**Density and c-axis lattice thermal conductivity at 300 K in crystals of three elements**

This table holds density and c-axis lattice thermal conductivity at 300 K of 11 crystals of three elements. Each value is a PBEsol result from VASP 6.6.1.

\begin{tabular}{lrr}
\hline
crystal & density (g/cm³) & c-axis lattice thermal conductivity at 300 K (W/(m K)) \\
\hline
Cd3TeSe2 (I-4m2) & 5.72 & 3.69 \\
La2TeO2 (I4/mmm) & 6.73 & 4.40 \\
B4Sb3As (I-42m) & 5.98 & 147.71 \\
MgZn3S4 (I-42m) & 3.61 & 19.96 \\
ScAlP2 (P3m1) & 2.42 & 5.13 \\
CsZnAs (P-6m2) & 5.08 & 1.58 \\
Al3AsP2 (I-4m2) & 2.84 & 30.84 \\
Al5GaP6 (P-4m2) & 2.65 & 30.12 \\
CoAgO2 (P6\_3/mmc) & 7.72 & 28.73 \\
KMgAs (P4/nmm) & 2.90 & 1.58 \\
MgIn2Se4 (I-42m) & 4.87 & 3.45 \\
\hline
\end{tabular}

Across these crystals, density does not follow c-axis lattice thermal conductivity at 300 K in any clear way.